### Computed values of maximum atomic spin moments: crystals that contain cobalt

Calculations with LDA in VASP gave the maximum atomic spin moments shown here for 14 crystals that contain cobalt. The crystal structures were relaxed beforehand with PBE. Unlike the other quantities, the mean atomic mass requires no calculation beyond the formula.

```
crystal	mean atomic mass (u)	max. spin moment of an atom (μB)
Fe2CoPt (Amm2)	91	2.6
TiCoO3 (R-3)	31	2.5
MnFe6Co (I4/mmm)	56	2.2
Fe2Co2N (P4/mmm)	49	2.2
CoAg3 (P-6m2)	96	1.8
FeCoNi2B2 (Fmm2)	42	1.7
Al2CoB6 (R-3m)	20	1.2
Fe2Co3NiP4 (Pmm2)	47	1.0
CoPdRu2 (P4/mmm)	92	0.9
VCo2Pb (Heusler)	94	0.9
Nb3Co8 (C2/m)	68	0.8
FeCo3Ni2P4 (Pm)	47	0.6
TiTaCo6 (P4/mmm)	73	0.0
Nb3Co3Ni5 (Cm)	68	0.0
```

In this set, the mean atomic mass shows no clear dependence on the maximum atomic spin moment.